The table gives calculated values of the band gaps for 12 crystals that contain indium. The calculations were done in PySCF 2.15.1 with PW91. Before these calculations, the crystal structures were relaxed with PBE, which is another method. The column with the mean atomic mass follows from the formula alone and is not a calculated result.

```
crystal              band gap (eV)  mean atomic mass (u)
Al2InP3 (P3m1)               1.370                 43.62
Al2InP3 (Pmm2)               1.573                 43.62
YScInN3 (P3m1)               1.189                 48.45
Al2InAs3 (P3m1)              0.656                 65.59
AlInAs2 (P-4m2)              0.466                 72.91
Al2In2SbAs2P (Pmm2)          0.370                 73.27
Al2InSb3 (P3m1)              0.513                 89.01
InSe (rock salt)             0.000                 96.90
In2TeS (P4/mmm)              0.000                 97.32
In2Au2SbAs2P (Pmm2)          0.000                115.77
Sm3InN (Pm-3m)               0.000                115.98
InBi (P4/nmm)                0.000                161.90
```

On the whole, the band gap tends to be smaller where the mean atomic mass is higher. Al2InSb3 departs from this tendency: its mean atomic mass is higher than that of AlInAs2 (89.01 u against 72.91 u), yet its band gap is larger (0.513 eV against 0.466 eV).

The mean band gap is 0.825 eV for the 6 crystals that contain aluminium and 0.198 eV for the others. For Al2InP3 (P3m1) 1.370 eV, Al2InAs3 0.656 eV, Al2InSb3 0.513 eV, where only one element is replaced by the next one down its group, the band gap goes down with each step. Calculations of this kind say nothing about whether all of these crystals can be made, and a few of them are known only on paper.